**Density of states near the Fermi level and work function across films that contain osmium**

The density of states near the Fermi level and work function below were calculated for 6 films that contain osmium with PBE, using GPAW. Structures come from an earlier relaxation with PBEsol.

```
crystal          crystal structure                    film  DOS within 0.2 eV of the Fermi level (states/eV per atom)  work function (eV)
HfOs(110)                CsCl type                   6.8 Å                                                       0.84               4.544
BeCdOs4Si2(110)                  –  8 Å, Cd at the surface                                                       0.74               4.358
OsB2(100)                     Pmmn                   4.3 Å                                                       0.36               5.016
BeOs2Si(110)                     –  8 Å, Be at the surface                                                       0.72               4.959
BeOs4Si2Ge(110)                  –  8 Å, Ge at the surface                                                       0.55               4.803
VBeOs4Si2(110)                   –   8 Å, V at the surface                                                       0.69               4.811
```

Of all entries, HfOs(110) has the highest density of states near the Fermi level (0.84 states/eV per atom) and OsB2(100) the lowest density of states near the Fermi level (0.36 states/eV per atom). In most cases, a crystal with a larger work function has a lower density of states near the Fermi level. BeOs2Si(110) and BeOs4Si2Ge(110) are an exception. With 4.959 eV against 4.803 eV, BeOs2Si(110) has the larger work function, yet its density of states near the Fermi level of 0.72 states/eV per atom is higher than the 0.55 states/eV per atom of BeOs4Si2Ge(110).